### Band gaps of crystals with the cubic perovskite structure that contain bromine

For 8 crystals with the cubic perovskite structure that contain bromine the table gives band gaps. The numbers were calculated with LDA, run in GPAW. Before these calculations, the structures had been relaxed with r2SCAN. No calculation is needed for the mean atomic mass, since the formula fixes it.

| crystal | band gap (eV) | mean atomic mass (u) |
|---|---|---|
| KHgBr3 | 0.00 | 95.88 |
| RbHgBr3 | 0.00 | 105.15 |
| NaHgBr3 | 0.00 | 92.66 |
| TlHgBr3 | 0.00 | 128.94 |
| CsSnBr3 | 0.38 | 98.27 |
| CsCdBr3 | 0.48 | 97.01 |
| CsGeBr3 | 0.54 | 89.05 |
| CsPbBr3 | 1.47 | 115.96 |

Plot mean atomic mass against band gap for this set and you get a scatter without an obvious trend. Here only one element changes, down a group, but the band gap neither rises nor falls all the way: CsGeBr3 0.54 eV, CsSnBr3 0.38 eV, CsPbBr3 1.47 eV. For the 4 crystals that contain mercury, the mean band gap comes to 0.00 eV. The others average 0.72 eV.